# Calculated density of states near the Fermi level, volume per atom and density of crystals of two elements

The density of states near the Fermi level, volume per atom and density of 9 crystals of two elements are given in the table below. None of these values is measured: each was calculated with r2SCAN+SOC in the unnamed plane-wave code.

```
crystal,structure,DOS within 0.2 eV of the Fermi level (states/eV per atom),volume per atom (Å³),density (g/cm³)
ThPb,CsCl type,1.207,30.193,12.079
AsTe2,CdI2 type,0.623,28.113,6.500
PtSb,NiAs type,0.449,20.854,12.615
PtSn,NiAs type,0.351,20.238,12.874
PtAs,NiAs type,0.513,17.761,12.622
Nb2Mo,I4/mmm,0.879,17.119,9.111
Ti2Mo,I4/mmm,1.535,16.439,6.454
RuMo,P-3m1,0.992,14.700,11.128
V2Mo,I4/mmm,1.174,13.945,7.853
```

Crystals whose density of states near the Fermi level is higher mostly turn out to have a lower density. ThPb and AsTe2 are a case where the tendency fails, since ThPb has the higher density of states near the Fermi level (1.207 states/eV per atom compared with 0.623 states/eV per atom) but a density that is higher (12.079 g/cm³ compared with 6.500 g/cm³).

The density of states near the Fermi level is highest for Ti2Mo, at 1.535 states/eV per atom, and lowest for PtSn, at 0.351 states/eV per atom. If the table is split into the 3 crystals that contain platinum and the remainder, the mean density of states near the Fermi level is 0.438 states/eV per atom for the first group and 1.068 states/eV per atom for the second.